The table below lists the ionisation energy, electron affinity and band gap of 6 films with (001) faces that contain tellurium, which I calculated with PBE in GPAW. These values rest on structures that had already been relaxed, using PBEsol rather than the present method.

| crystal | crystal structure | film | ionisation energy (eV) | electron affinity (eV) | band gap (eV) |
|---|---|---|---|---|---|
| RbAuTe(001) | Pmma | 21.6 Å | 3.516 | 2.032 | 1.484 |
| PbTe(001) | rock salt | 12.9 Å | 4.513 | 3.489 | 1.024 |
| TeO2(001) | P4_12_12 | 5.6 Å | 5.484 | 4.462 | 1.022 |
| GeTe(001) | rock salt | 4.3 Å | 4.202 | 3.694 | 0.508 |
| Os3Te2Se4(001) | – | 9 Å, Te at the surface | 4.450 | 4.236 | 0.213 |
| Ta3In3Te4O8(001) | – | 8 Å, Te at the surface | 4.715 | 4.529 | 0.187 |

- At one end of the range in band gap stands RbAuTe(001) with 1.484 eV, at the other Ta3In3Te4O8(001) with 0.187 eV.
- Where the electron affinity is larger, the band gap is mostly smaller.
- I would point to TeO2(001) and GeTe(001) as a case that goes against this. Although TeO2(001) has the larger electron affinity (4.462 eV, compared with 3.694 eV), its band gap (1.022 eV) is larger than that of GeTe(001) (0.508 eV).